## Calculated band gap and electron affinity for films with (010) faces that contain selenium

Scope: 10 films with (010) faces that contain selenium. Quantities: band gap and electron affinity. All were calculated with PBE0@PBE in GPAW. Geometry relaxation was done with a different method, PBEsol, before these calculations.

<table>
<tr><th>crystal</th><th>crystal structure</th><th>film</th><th>band gap (eV)</th><th>electron affinity (eV)</th></tr>
<tr><td>Ga2Se3(010)</td><td>Cc</td><td>11.7 Å</td><td>2.896</td><td>3.434</td></tr>
<tr><td>Zn2SeS(010)</td><td>Cm</td><td>7.8 Å</td><td>4.189</td><td>2.869</td></tr>
<tr><td>Na2CdSnSe4(010)</td><td>C2/m</td><td>6.0 Å</td><td>2.292</td><td>3.242</td></tr>
<tr><td>Zn4SeS3(010)</td><td>Cm</td><td>7.7 Å</td><td>4.438</td><td>2.804</td></tr>
<tr><td>OsSbSe(010)</td><td>P2_1/c</td><td>12.6 Å</td><td>0.971</td><td>4.365</td></tr>
<tr><td>BaSeO3(010)</td><td>P2_1/m</td><td>8.5 Å</td><td>5.804</td><td>1.557</td></tr>
<tr><td>LiAsSe2(010)</td><td>Cc</td><td>8.1 Å</td><td>1.967</td><td>4.057</td></tr>
<tr><td>CsGaSe3(010)</td><td>P2_1/c</td><td>12.8 Å</td><td>3.602</td><td>1.748</td></tr>
<tr><td>ZnCdSe2(010)</td><td>Cm</td><td>4.1 Å</td><td>4.023</td><td>2.959</td></tr>
<tr><td>Zn2Cd2TeSe3(010)</td><td>Cm</td><td>8.4 Å</td><td>3.141</td><td>3.337</td></tr>
</table>

Crystals with a larger band gap mostly have a smaller electron affinity. Zn2SeS(010) and CsGaSe3(010) go against this. Zn2SeS(010) has the larger band gap (4.189 eV against 3.602 eV), yet its electron affinity is larger: 2.869 eV against 1.748 eV.